This table holds the band gaps of 7 crystals of space group Pmm2, calculated with HSE06@PBE in GPAW 26.7.0. Before these calculations I had relaxed all crystal structures with PBE. Unlike the other columns, the mean atomic mass follows directly from the formula.

```json
[
  {"crystal": "SrCaZr2O6", "band gap (eV)": 5.271, "mean atomic mass (u)": 41},
  {"crystal": "MgZn3S4", "band gap (eV)": 3.379, "mean atomic mass (u)": 44},
  {"crystal": "Zr2SO3", "band gap (eV)": 3.307, "mean atomic mass (u)": 44},
  {"crystal": "MgZn3O4", "band gap (eV)": 2.897, "mean atomic mass (u)": 36},
  {"crystal": "MgZn3Se4", "band gap (eV)": 2.395, "mean atomic mass (u)": 67},
  {"crystal": "MgZn3Te4", "band gap (eV)": 2.094, "mean atomic mass (u)": 91},
  {"crystal": "Al3In3AsP5", "band gap (eV)": 1.925, "mean atomic mass (u)": 55}
]
```

The band gap ranges from 1.925 eV for Al3In3AsP5 to 5.271 eV for SrCaZr2O6. As a rule in this table, a larger band gap goes together with a lower mean atomic mass. An exception is MgZn3S4: its band gap is larger than that of MgZn3O4 (3.379 eV against 2.897 eV), yet its mean atomic mass is higher (44 u against 36 u). Replacing one element by the next in its group gives MgZn3O4 2.897 eV, MgZn3S4 3.379 eV, MgZn3Se4 2.395 eV, MgZn3Te4 2.094 eV, so the band gap does not move steadily either way. Mean band gap: 3.825 eV for the 3 crystals that contain oxygen, 2.448 eV for the others.